For 9 crystals of four elements, the maximum zone-centre phonon frequency without LO shift and density were computed at the CHGNet 0.3.0 level in the chgnet package and are listed here.

| crystal | max. phonon at Γ, no LO shift (cm⁻¹) | density (g/cm³) |
|---|---|---|
| K2SeOF4 (Cmcm) | 892.51 | 3.030 |
| Mg2CrSeO8 (Amm2) | 848.43 | 3.361 |
| HfTiV2O8 (C222) | 734.39 | 5.153 |
| LaScZnO4 (I4mm) | 732.50 | 5.756 |
| Sr3ZrHfO7 (I4mm) | 676.32 | 5.859 |
| AlFeBi2O6 (P4/mmm) | 636.53 | 8.575 |
| Mg2Co3HgO6 (P3m1) | 448.04 | 6.623 |
| MgCdCu4O6 (Cm) | 436.93 | 5.383 |
| LaRu2BiO6 (R32) | 388.89 | 8.479 |

In most cases, the crystals with the higher maximum zone-centre phonon frequency without LO shift showed the lower density. The trend did not hold for Sr3ZrHfO7 and MgCdCu4O6: Sr3ZrHfO7 had the higher maximum zone-centre phonon frequency without LO shift (676.32 cm⁻¹, against 436.93 cm⁻¹ for MgCdCu4O6), but its density, 5.859 g/cm³, was higher than that of MgCdCu4O6, 5.383 g/cm³. The maximum zone-centre phonon frequency without LO shift ranged from 388.89 cm⁻¹ for LaRu2BiO6 to 892.51 cm⁻¹ for K2SeOF4.

Calculations of this kind do not show whether all of these crystals can be made, and some of them exist only on paper.